Here are 6 single layers with their effective hole mass and mean nearest-neighbour distance. The values come from AM05 calculations run in SIESTA.

| crystal | hole mass (mₑ) | mean nearest-neighbour distance (Å) |
|---|---|---|
| GaInTeSe | 0.211 | 2.647 |
| AgBiAs2Se6 | 0.261 | 2.477 |
| HfSn2S6 | 0.378 | 2.570 |
| ZnCd3Br8 | 0.862 | 2.714 |
| CuSbBr4 | 1.067 | 2.727 |
| PdPtSe2S2 | 1.744 | 2.304 |

Comparing the mean nearest-neighbour distance with the effective hole mass across the table, there is no clear pattern. The mean nearest-neighbour distance ranges from 2.304 Å for PdPtSe2S2 up to 2.727 Å for CuSbBr4.